### Crystals that contain titanium: effective hole mass and band gap

For 10 crystals that contain titanium, the effective hole mass and band gap listed here come from calculations with PBEsol, carried out in CP2K. These calculations started from structures already relaxed with r2SCAN. The mean atomic mass does not come from the calculations at all but simply from the composition in the formula.

| crystal | structure | hole mass (mₑ) | band gap (eV) | mean atomic mass (u) |
|---|---|---|---|---|
| LaTiAlPbO6 | F-43m | 0.89 | 2.5 | 51.70 |
| ZrHf2TiO8 | C2/m | 2.03 | 2.5 | 52.01 |
| BaZrTi2O7 | Imma | 0.73 | 2.4 | 39.66 |
| KScTi2O6 | Amm2 | 1.60 | 2.3 | 27.58 |
| BaSrZrTiO6 | Pmmm | 1.21 | 2.2 | 46.00 |
| CaTiN2 | P3m1 | 0.68 | 1.5 | 28.99 |
| LaTiNO2 | I2_12_12_1 | 0.86 | 1.2 | 46.56 |
| Ti3SnPb2O9 | P4/mmm | 0.42 | 1.2 | 54.71 |
| TiO2 | fluorite | 0.56 | 1.1 | 26.62 |
| TiCdN2 | P3m1 | 0.36 | 0.6 | 47.07 |

Broadly speaking, a larger effective hole mass goes hand in hand with a larger band gap in this table. KScTi2O6 and LaTiAlPbO6 go against the tendency: KScTi2O6 has the larger effective hole mass of the two (1.60 mₑ against 0.89 mₑ), while its band gap is smaller (2.3 eV against 2.5 eV).

Also at odds with the trend are BaSrZrTiO6 and BaZrTi2O7. The effective hole mass of BaSrZrTiO6 is larger (1.21 mₑ against 0.73 mₑ for BaZrTi2O7), and yet BaZrTi2O7 shows a band gap of 2.4 eV while that of BaSrZrTiO6 is 2.2 eV, so it is BaSrZrTiO6 whose band gap is smaller. The 3 crystals in the table that contain nitrogen have a mean band gap of 1.1 eV, compared with 2.0 eV for the rest.